Calculations with HSE06@PBE in GPAW give the ionisation energy, minimum direct gap and electron affinity listed below for 18 films that contain oxygen. The crystal structures had been relaxed with PBE before these calculations.

\begin{tabular}{lrrrrr}
\hline
crystal & crystal structure & film & ionisation energy (eV) & minimum direct gap (eV) & electron affinity (eV) \\
\hline
ZrO2(010) & Pca2\_1 & 5.1 Å & 8.392 & 5.089 & 3.372 \\
ZrGeO4(100) & Cmmm & 9.9 Å & 8.817 & 2.207 & 6.610 \\
KBrO3(11-20) & R3m & 9.1 Å & 7.620 & 5.787 & 1.844 \\
MgO(001) & rock salt & 17.0 Å & 6.530 & 5.147 & 1.383 \\
TaNO(010) & P2\_1/c & 5.1 Å & 4.112 & 1.807 & 2.317 \\
Li2O(110) & antifluorite & 11.5 Å & 6.149 & 4.853 & 1.296 \\
Mg2ZnO3(001) & Immm & 13.6 Å & 5.792 & 3.067 & 2.724 \\
NaNO2(010) & Imm2 & 11.0 Å & 7.566 & 4.004 & 3.597 \\
SnO2(100) & I4/m & 16.2 Å & 8.411 & 2.362 & 6.392 \\
Na2HgO2(110) & I4/mmm & 7.4 Å & 6.146 & 3.440 & 2.738 \\
BaSrO2(11-20) & R-3m & 3.8 Å & 4.350 & 3.227 & 1.123 \\
Cs2O(11-20) & – & 8 Å, Cs at the surface & 3.127 & 1.904 & 1.264 \\
LiNbO3(11-20) & R3c & 7.8 Å & 8.337 & 4.918 & 3.420 \\
LuTaO4(001) & P2/c & 5.2 Å & 8.045 & 5.039 & 3.006 \\
BaO2(001) & I4/mmm & 6.9 Å & 5.707 & 4.246 & 1.478 \\
GeO2(001) & Pa-3 & 9.5 Å & 8.862 & 3.641 & 5.223 \\
BaWO4(001) & I4\_1/a & 6.5 Å & 8.062 & 6.381 & 1.681 \\
HfO2(100) & Pca2\_1 & 7.9 Å & 8.320 & 5.873 & 2.446 \\
\hline
\end{tabular}

In most cases, the crystals with a larger electron affinity are also those with a higher ionisation energy. An exception is found in TaNO(010) and Li2O(110): although the electron affinity of TaNO(010) is larger (2.317 eV against 1.296 eV), its ionisation energy is lower than that of Li2O(110) (4.112 eV against 6.149 eV). The largest electron affinity in the table belongs to ZrGeO4(100), at 6.610 eV, and the smallest to BaSrO2(11-20), at 1.123 eV.